Crystals of space group P4/mbm that contain iodine: calculated band gap and lattice parameter a

The following table gives calculated band gap and lattice parameter a for 7 crystals of space group P4/mbm that contain iodine. The calculations used PBE and were carried out in GPAW.

| crystal | band gap (eV) | a (Å) |
|---|---|---|
| KBaI3 | 3.30 | 9.14 |
| CsPbI3 | 1.54 | 8.83 |
| Cs2IF | 3.12 | 9.00 |
| Cs2HI | 2.93 | 9.02 |
| KCaI3 | 3.64 | 8.48 |
| CsGeI3 | 0.63 | 8.46 |
| KSrI3 | 3.47 | 8.79 |

Comparing the lattice parameter a column with the band gap column, we find no clear pattern between the two. As a rule, PBE underestimates band gaps compared with measurement.